This brief covers 7 films with (001) faces that contain oxygen. Their density of states near the Fermi level, band gap and mean nearest-neighbour distance, as listed in the table, were calculated with PBEsol in GPAW 26.7.0.

```
crystal,crystal structure,film,DOS within 0.2 eV of the Fermi level (states/eV per atom),band gap (eV),mean nearest-neighbour distance (Å)
CdCu2O3(001),–,"7 Å, Cu at the surface",0.827,0.000,2.121
RuO2(001),Pa-3,7.2 Å,0.522,0.000,1.904
Ba2IrO4(001),I4/mmm,19.8 Å,0.519,0.000,2.207
VO2(001),rutile,4.2 Å,0.363,0.000,1.805
Mn2CdO3(001),–,"7 Å, Mn at the surface",0.078,0.000,2.196
Ir2SnO6(001),–,"10 Å, Sn at the surface",0.491,0.000,1.959
NiO(001),rock salt,6.1 Å,0.846,0.000,2.008
```

No clear relation between mean nearest-neighbour distance and density of states near the Fermi level is evident in this table. A close agreement in mean nearest-neighbour distance between Ba2IrO4(001) (2.207 Å) and Mn2CdO3(001) (2.196 Å) is not reflected in their density of states near the Fermi level, which is 0.519 states/eV per atom for Ba2IrO4(001) and 0.078 states/eV per atom for Mn2CdO3(001). The largest mean nearest-neighbour distance in the table belongs to Ba2IrO4(001) (2.207 Å). The smallest belongs to VO2(001) (1.805 Å).